The table below lists the minimum direct gap and ionisation energy of 12 films with (001) faces, calculated with HSE06@PBE in GPAW. All structures used here had first been relaxed with PBE.

```
crystal         crystal structure              film  minimum direct gap (eV)  ionisation energy (eV)
CsAlBr4(001)                 Pnma             5.1 Å                    5.644                    7.63
KBr(001)                rock salt            16.8 Å                    5.245                    6.58
Si(001)                   diamond  10.9 Å, H-capped                    1.837                    5.36
Si3Ge(001)                   C2/m  20.0 Å, H-capped                    1.637                    4.93
BaAg2SnS4(001)               I222            12.5 Å                    1.870                    5.71
MgO(001)                rock salt             8.5 Å                    5.047                    6.53
MgS(001)                rock salt            13.1 Å                    4.166                    6.20
KNa2AuO2(001)                Pnnm             4.0 Å                    2.635                    3.36
Si2SnO6(001)                 C2/c            10.2 Å                    3.072                    8.66
Ba2SnO4(001)               I4/mmm            20.2 Å                    3.852                    4.97
PbSeO3(001)                P2_1/m             6.4 Å                    5.102                    6.96
MgH2(001)                  rutile            12.0 Å                    5.098                    6.19
```

The minimum direct gap is largest for CsAlBr4(001) and smallest for Si3Ge(001), with values of 5.644 eV and 1.637 eV. In general, the minimum direct gap tends to be larger where the ionisation energy is higher, though not in every case. Not every pair follows the pattern. For Si2SnO6(001) and MgH2(001), the ionisation energies are 8.66 eV and 6.19 eV, so Si2SnO6(001) has the higher ionisation energy, yet the minimum direct gaps are 3.072 eV and 5.098 eV, and the minimum direct gap of Si2SnO6(001) is the smaller one. A further case of this kind is Si(001) compared with KNa2AuO2(001). Although Si(001) has the higher ionisation energy of the two, at 5.36 eV against 3.36 eV, its minimum direct gap is smaller, at 1.837 eV against 2.635 eV. Although their ionisation energies are close (4.93 eV for Si3Ge(001), 4.97 eV for Ba2SnO4(001)), the minimum direct gaps of Si3Ge(001) and Ba2SnO4(001) differ clearly: 1.637 eV against 3.852 eV.